**Fermi velocities across crystals with the Heusler structure**

Here we turn to 8 crystals with the Heusler structure. Their Fermi velocities, as calculated with PBEsol in FLEUR MaX-R8.1, are listed in the table that follows. Unlike the other columns, the mean atomic mass is not calculated but simply read off from the formula.

| crystal | mean atomic mass (u) | mean Fermi velocity (×10⁵ m/s) |
|---|---|---|
| FeCo2Si | 50.45 | 2.551 |
| Al2FeRh | 53.18 | 4.016 |
| LuInCu2 | 104.22 | 7.196 |
| Ga2CoRu | 74.86 | 5.452 |
| InFeCo2 | 72.13 | 5.642 |
| TiTaRu2 | 107.74 | 3.563 |
| CuSnSb2 | 106.44 | 9.299 |
| TaRu2W | 141.73 | 2.696 |

Of the crystals in the table, CuSnSb2 has the highest Fermi velocity, 9.299 ×10⁵ m/s, and FeCo2Si the lowest, 2.551 ×10⁵ m/s. The Fermi velocity does not appear to follow the mean atomic mass in any clear way across this table. With 107.74 u and 106.44 u, TiTaRu2 and CuSnSb2 hardly differ in mean atomic mass, and yet the Fermi velocity of TiTaRu2, 3.563 ×10⁵ m/s, is clearly distinct from that of CuSnSb2, 9.299 ×10⁵ m/s.